Crystals that contain selenium: formation energy, band gap and density

The table covers 8 crystals that contain selenium. Each row gives the formation energy, band gap and density as calculated with r2SCAN in VASP.

| crystal | structure | formation energy (eV/atom) | band gap (eV) | density (g/cm³) |
|---|---|---|---|---|
| Ge4PbTe2Se3 | I4mm | -0.1708 | 0.25 | 6.187 |
| CdCu2SnSe4 | Aem2 | -0.3843 | 0.00 | 5.642 |
| CdCu2GeSe4 | I-4 | -0.4064 | 0.15 | 5.616 |
| NaBiTeSe | P3m1 | -0.5470 | 1.38 | 4.938 |
| Zn2TeSe | Pmn2_1 | -0.6783 | 1.36 | 5.479 |
| ScGa2InSe6 | P-3m1 | -0.8631 | 0.00 | 5.156 |
| HfSe | NiAs type | -1.2053 | 0.00 | 11.193 |
| Li4TeSeO8 | Amm2 | -1.5521 | 3.29 | 3.769 |

There is a tendency for the density to be lower where the band gap is larger. The trend breaks for Ge4PbTe2Se3 and ScGa2InSe6. Although Ge4PbTe2Se3 has the larger band gap of the two (0.25 eV and 0.00 eV), its density is higher, at 6.187 g/cm³ against 5.156 g/cm³. The 4 crystals that contain tellurium have a mean band gap of 1.57 eV, against 0.04 eV for the rest.